### Computed gap between filled and empty levels and maximum shift of a host atom for point defects in crystals that contain hafnium

Using VASP with PBE+D3(BJ), I obtained the gap between filled and empty levels and maximum shift of a host atom of 12 point defects in crystals that contain hafnium, listed in the table below.

| crystal | crystal structure | defect | gap between filled and empty levels (eV) | max. shift of a host atom (Å) |
|---|---|---|---|---|
| HfSnSeS3 | P3m1 | Se interstitial, cell of 25 atoms | 0.000 | 3.2 |
| HfSn3S8 | Cm | Sn vacancy (site 2 of 3), cell of 23 atoms | 0.000 | 2.0 |
| Hf4TeSe6S | Pm | Te interstitial, cell of 25 atoms | 0.000 | 2.0 |
| Hf2SeS3 | P3m1 | Se interstitial, cell of 25 atoms | 0.586 | 1.2 |
| HfCl4 | P2/c | Cl vacancy (1-fold site), cell of 29 atoms | 0.633 | 0.7 |
| HfSn2Se6 | C2/m | Cu interstitial, cell of 28 atoms | 0.000 | 0.3 |
| Zr2Hf2SnS10 | P-3m1 | Li interstitial, cell of 46 atoms | 0.000 | 0.2 |
| Hf4Se7S | Cm | Hf interstitial, cell of 25 atoms | 0.000 | 0.1 |
| Hf2BrN2Cl | R3m | N vacancy (site 2 of 2), cell of 23 atoms | 0.000 | 0.1 |
| ZrHf3Se2S6 | Cm | Se-on-S antisite (site 4 of 6), cell of 24 atoms | 0.376 | 0.0 |
| HfSnSe4 | P-3m1 | Hf-on-Sn antisite, cell of 24 atoms | 0.000 | 0.0 |
| Hf2Se3S | P3m1 | Se-on-S antisite, −2% biaxial strain in the (0001) plane, cell of 24 atoms | 0.000 | 0.0 |

In this table I see no clear relation between the gap between filled and empty levels and the maximum shift of a host atom.